## Selected copper vacancies: calculated defect formation energy, outward shift of the neighbours and maximum shift of a host atom

Values of defect formation energy, outward shift of the neighbours and maximum shift of a host atom are given for 7 copper vacancies. They were obtained from PET-OMAD-S calculations run in UPET.

| crystal | crystal structure | defect | defect formation energy (eV) | mean outward shift of neighbours (Å) | max. shift of a host atom (Å) |
|---|---|---|---|---|---|
| Al2Cu | antifluorite | Cu vacancy, cell of 47 atoms | 1.47 | 0.0 | 0.04 |
| Al4CuRu | I422 | Cu vacancy, cell of 23 atoms | 1.02 | 0.0 | 0.05 |
| Al3Cu2 | C2/m | Cu vacancy, cell of 34 atoms | 0.86 | 0.0 | 0.14 |
| CuS2 | Pa-3 | Cu vacancy, cell of 23 atoms | 0.51 | 0.0 | 0.07 |
| Cu7Ir | P4/mmm | Cu vacancy (site 2 of 4), cell of 31 atoms | 1.63 | 0.0 | 0.05 |
| ZrCu5 | F-43m | Cu vacancy (16-fold site), cell of 23 atoms | 1.60 | 0.0 | 0.02 |
| AlCuPt2 | P4/mmm | Cu vacancy, cell of 31 atoms | 1.22 | 0.0 | 0.04 |

The Cu vacancy in Cu7Ir has the highest defect formation energy in the table, 1.63 eV. The lowest is that of the Cu vacancy in CuS2, 0.51 eV. The table shows a broad inverse relation between maximum shift of a host atom and defect formation energy: a larger maximum shift of a host atom usually accompanies a lower defect formation energy. The trend does not hold for the Cu vacancy in Cu7Ir relative to the Cu vacancy in Al2Cu: maximum shift of a host atom 0.05 Å against 0.04 Å, defect formation energy 1.63 eV against 1.47 eV. The crystal with the larger maximum shift of a host atom thus has the higher defect formation energy.